Substitution energy and distance to the site's neighbours of point defects in crystals that contain aluminium

The substitution energy and distance to the site's neighbours of 11 point defects in crystals that contain aluminium were computed with PBE in CP2K. The table collects the results.

| crystal | crystal structure | defect | substitution energy (eV) | mean distance to neighbours (Å) |
|---|---|---|---|---|
| Al2Ru | Fddd | Hg-doped, cell of 24 atoms | 2.74 | 2.7456 |
| Al3InC3 | P-6m2 | Pb-doped, cell of 28 atoms | 0.78 | 2.2716 |
| Al2GaP3 | Cm | Sn-doped, cell of 24 atoms | 2.14 | 2.5823 |
| Al2Cu | P-3m1 | Sn-doped, cell of 27 atoms | 1.00 | 2.9160 |
| Al2SbP | R3m | Ge-doped, cell of 28 atoms | 0.52 | 2.4583 |
| AlPt | P2_13 | Zn-doped, cell of 32 atoms | 1.25 | 2.6717 |
| MgAl3 | Cmmm | Zn-doped, cell of 32 atoms | -0.10 | 2.8836 |
| SrAlSi | P-6m2 | Bi-doped, cell of 24 atoms | 0.79 | 2.7246 |
| Al3Pt2 | P-3m1 | Pd-doped, cell of 30 atoms | 0.65 | 2.7212 |
| Al2Ga2SiO8 | C2/m | Ge-doped, cell of 26 atoms | 2.84 | 1.9223 |
| TiAl4Cu | Cmmm | Li-doped, cell of 24 atoms | 0.57 | 2.6645 |

The highest substitution energy in the table is that of Ge-doped Al2Ga2SiO8, 2.84 eV. The lowest is that of Zn-doped MgAl3, -0.10 eV. Across the table, the distance to the site's neighbours does not predict the substitution energy in any clear way. Hg-doped Al2Ru and Pd-doped Al3Pt2 are close in distance to the site's neighbours (2.7456 Å, 2.7212 Å) but not in substitution energy (2.74 eV, 0.65 eV). The defects carry no charge. Their energies refer to atoms exchanged with the pure elements.